# Computed ionisation energy, electron affinity and minimum direct gap for films that contain phosphorus

We calculated the ionisation energy, electron affinity and minimum direct gap of 12 films that contain phosphorus with HSE06@PBE in GPAW 26.7.0. The table collects the results. All crystal structures were relaxed beforehand with PBE.

```
crystal,crystal structure,film,ionisation energy (eV),electron affinity (eV),minimum direct gap (eV)
In5Sb3P2(110),–,"12 Å, P at the surface",5.0,4.47,0.55
Al4Ga6Sb5P5(11-20),–,"9 Å, P at the surface",5.3,4.30,1.02
Al2GaAs2P(100),I-4m2,6.0 Å,5.7,4.77,1.31
Ga3In2P5(010),Cm,6.0 Å,5.8,4.51,1.61
Ga3As2P(010),Imm2,18.0 Å,5.3,3.76,1.63
GaBPN(11-20),R3m,8.0 Å,5.7,3.99,1.70
Ga2In3As2P3(010),Cm,8.3 Å,5.5,3.72,1.78
Ga5AsP4(100),Imm2,7.9 Å,5.7,3.80,1.91
Al6SbAs4P(010),Cm,12.3 Å,5.6,4.04,1.94
AlP(110),zinc blende,11.7 Å,6.2,4.18,2.49
GaAlP2(11-20),R3m,7.8 Å,6.0,3.95,2.50
GaPSe4(100),I-4,6.0 Å,6.4,3.90,2.52
```

The minimum direct gap is largest for GaPSe4(100) (2.52 eV) and smallest for In5Sb3P2(110) (0.55 eV). As a tendency, a higher ionisation energy is found together with a larger minimum direct gap. One exception is Al6SbAs4P(010), whose minimum direct gap (1.94 eV) is larger than that of Ga3In2P5(010) (1.61 eV) while its ionisation energy (5.6 eV) is lower than that of Ga3In2P5(010) (5.8 eV). The mean minimum direct gap is 1.17 eV for the 3 crystals that contain antimony and 1.94 eV for the others.